## The elastic constant C13, elastic constant C11, elastic constant C33 and density of crystals of three elements

The table below lists the elastic constant C13, elastic constant C11, elastic constant C33 and density of 12 crystals of three elements, all calculated with PBEsol in VASP.

| crystal | C13 (GPa) | C11 (GPa) | C33 (GPa) | density (g/cm³) |
|---|---|---|---|---|
| K3Cu3Sb2 (R-3m) | 14.20 | 38.7 | 42.87 | 4.22 |
| K3Cu3P2 (R-3m) | 22.16 | 51.2 | 59.29 | 3.41 |
| CaCd2P2 (P-3m1) | 34.41 | 127.8 | 98.41 | 5.00 |
| NaInF4 (R-3m) | 36.60 | 118.0 | 80.53 | 4.62 |
| Sn3TeSe2 (P-3m1) | 40.57 | 92.4 | 74.65 | 6.39 |
| MgHg2S3 (P3m1) | 41.65 | 88.5 | 88.28 | 5.90 |
| In2AsP (R-3m) | 62.46 | 119.1 | 107.35 | 6.49 |
| LiTiO2 (P4/mmm) | 81.14 | 312.4 | 608.86 | 4.25 |
| YAlN2 (P4/mmm) | 101.13 | 376.4 | 364.98 | 5.01 |
| AlCuAg2 (I-4m2) | 106.64 | 134.2 | 169.36 | 8.58 |
| ScGaO3 (R3c) | 116.24 | 328.4 | 251.34 | 5.09 |
| PtRhIr2 (I4/mmm) | 251.42 | 536.0 | 518.96 | 20.02 |

The density ranges from 3.41 g/cm³ for K3Cu3P2 to 20.02 g/cm³ for PtRhIr2. Crystals with a higher elastic constant C13 tend to have a higher density as well, though not necessarily without exceptions. One departure concerns LiTiO2 and Sn3TeSe2. With 81.14 GPa, LiTiO2 has a higher elastic constant C13 than Sn3TeSe2 with 40.57 GPa, but its density is lower: 4.25 g/cm³ compared with 6.39 g/cm³. A second exception is ScGaO3, which has a higher elastic constant C13 than In2AsP (116.24 GPa against 62.46 GPa), yet its density is lower than that of In2AsP (5.09 g/cm³ against 6.49 g/cm³).